We compute the density, band gap, volume per atom and formation energy of 11 crystals of space group Cc with PBEsol, using VASP, and collect the results in the table below.

```
crystal      density (g/cm³)  band gap (eV)  volume per atom (Å³)  formation energy (eV/atom)
MgZnSiGeO6             4.263           3.16                  11.2                      -2.277
ZrSi3Ge2N8             4.219           2.91                  12.2                      -0.888
Li3TaTe2Se2            3.986           1.97                  32.0                      -0.783
VPO5                   3.280           1.68                  11.7                      -2.336
AlGaSbN3               5.478           1.38                  13.2                      -0.461
Ti2SiN4                3.901           1.33                  10.9                      -1.248
SiGeP2O                3.192           1.05                  18.6                      -0.606
GaIn2As3               5.522           0.00                  26.3                      -0.227
WMoN2                 12.859           0.00                   9.9                      -0.535
Ni3IrSi4               7.994           0.00                  12.5                      -0.640
TaNbSb2               10.387           0.00                  20.7                      -0.108
```

We split the table into the 3 crystals that contain germanium and the others. Their mean band gap is 2.37 eV and 0.79 eV, respectively. A higher formation energy mostly goes with a smaller band gap in this set. Compared with Ni3IrSi4, AlGaSbN3 has a higher formation energy (-0.461 eV/atom against -0.640 eV/atom), yet a larger band gap (1.38 eV against 0.00 eV), contrary to the trend. Another exception involves VPO5 and ZrSi3Ge2N8. Here ZrSi3Ge2N8 shows the higher formation energy, -0.888 eV/atom against -2.336 eV/atom, and nevertheless a larger band gap, 2.91 eV against 1.68 eV for VPO5.

The band gaps here follow PBEsol, which usually gives smaller values than measurement. These results say nothing about whether all the crystals can be made, and several of them are so far only hypothetical.